Mean nearest-neighbour distance and band gap computed for crystals that contain phosphorus

Calculated values of mean nearest-neighbour distance and band gap for 15 crystals that contain phosphorus follow. Method: r2SCAN+D3(BJ), program: VASP 6.6.1.

| crystal | structure | mean nearest-neighbour distance (Å) | band gap (eV) |
|---|---|---|---|
| InB3PN3 | Pmm2 | 1.5778 | 0.456 |
| GaB5P3N3 | P3m1 | 1.7382 | 0.000 |
| SiP2C | Pmn2_1 | 1.8883 | 0.000 |
| BP | wurtzite | 1.9491 | 1.146 |
| Al3B5P8 | P3m1 | 2.0377 | 0.000 |
| SiP | R3m | 2.2537 | 0.457 |
| GeP | R3m | 2.3321 | 0.000 |
| Zn2PBr | P3m1 | 2.3509 | 0.240 |
| Ga2AsP | P3m1 | 2.3771 | 1.300 |
| Ti2P3I3 | Pm | 2.5145 | 0.000 |
| Mg2PI | R3m | 2.5299 | 1.618 |
| SnP | R3m | 2.5303 | 0.000 |
| LiHgP | half-Heusler | 2.6269 | 0.000 |
| In2PTe | Imma | 2.7583 | 0.000 |
| Bi4P2Se3 | P-3m1 | 2.8524 | 0.510 |

Of all entries, Bi4P2Se3 reaches the largest mean nearest-neighbour distance (2.8524 Å), while InB3PN3 has the smallest (1.5778 Å). No clear relation between band gap and mean nearest-neighbour distance appears in this table.

InB3PN3 and SiP have nearly the same band gap, 0.456 eV and 0.457 eV, but clearly different mean nearest-neighbour distances, 1.5778 Å and 2.2537 Å. Mean nearest-neighbour distance down the group, one element varied: SiP 2.2537 Å, GeP 2.3321 Å, SnP 2.5303 Å. Each step is an increase.